## Calculated band gap and effective hole mass of crystals that contain bromine

Table entries give the band gap and effective hole mass for 11 crystals that contain bromine. These values come from WC calculations carried out in FLEUR. Each crystal structure had first been relaxed using PBEsol. The mean atomic mass requires no calculation of the crystal. It is fixed by the composition.

```
crystal            structure  band gap (eV)  hole mass (mₑ)  mean atomic mass (u)
RbCaBr3     cubic perovskite           4.10             1.3                    73
NaBr               rock salt           4.08             1.0                    51
KBr                CsCl type           3.98             1.0                    60
K4IBr2Cl              I4/mmm           3.85             0.8                    60
K4I2BrCl              I4/mmm           3.59             0.7                    66
YTlBr4                  Cmmm           2.77             0.6                   102
TlBr               CsCl type           1.57             0.3                   142
CsNaPb2Br6            P4/mmm           1.47             0.1                   105
Ca2PBr                  R-3m           1.43             0.7                    48
TlPbBr3     cubic perovskite           1.38             0.1                   130
RbCdBr3     cubic perovskite           0.69             0.5                    88
```

Where the band gap is larger, the effective hole mass is mostly larger too. The tendency does not hold for CsNaPb2Br6 and RbCdBr3: CsNaPb2Br6 has the larger band gap, 1.47 eV against 0.69 eV, but a smaller effective hole mass, 0.1 mₑ against 0.5 mₑ.